# Crystals that contain tantalum: formation energy, volume per atom and density

This table shows the formation energy, volume per atom and density of 16 crystals that contain tantalum. None of the values is measured: all were calculated in VASP 6.6.1 with PBE.

```
crystal,structure,formation energy (eV/atom),volume per atom (Å³),density (g/cm³)
Mg2ScTaO6,Fm-3m,-2.47,12.8,4.809
Ta3VO10,Amm2,-2.64,16.8,5.315
YTaPb2S6,C2/m,-0.98,24.7,5.904
TaNbO5,Amm2,-2.77,14.1,5.951
TaNbMoP3,P3m1,-0.87,15.5,8.277
SrTa2PbO6,P4/mmm,-2.47,13.5,9.253
Ti3TaNb4Ru8,P4mm,-0.43,15.4,10.114
TaNb2N3,R32,-1.17,10.9,10.347
TaAlRu2,Heusler,-0.73,14.8,11.523
ZrTa2N3,P-6m2,-1.03,11.4,11.989
TiTa5C2N4,Cm,-0.90,11.7,12.228
Ta3Mo3N4,P4mm,-0.73,11.7,12.536
Ta4SiC3,Pm-3m,-0.12,12.7,12.899
Hf2Ta4WC7,Cm,-0.66,11.4,13.980
Ta2W3N5,P-6m2,-0.50,10.6,15.401
Ta2H,C2/m,-0.09,12.9,15.598
```

The formation energy ranges from −2.77 eV/atom for TaNbO5 to −0.09 eV/atom for Ta2H. There is a tendency in the table for the formation energy to be higher where the density is higher. An exception is TiTa5C2N4. Its density (12.228 g/cm³) is higher than that of Ti3TaNb4Ru8 (10.114 g/cm³), while its formation energy (−0.90 eV/atom) is lower than that of Ti3TaNb4Ru8 (−0.43 eV/atom). If we take the 4 crystals that contain oxygen, their mean formation energy is −2.59 eV/atom. For the remaining crystals it is −0.68 eV/atom.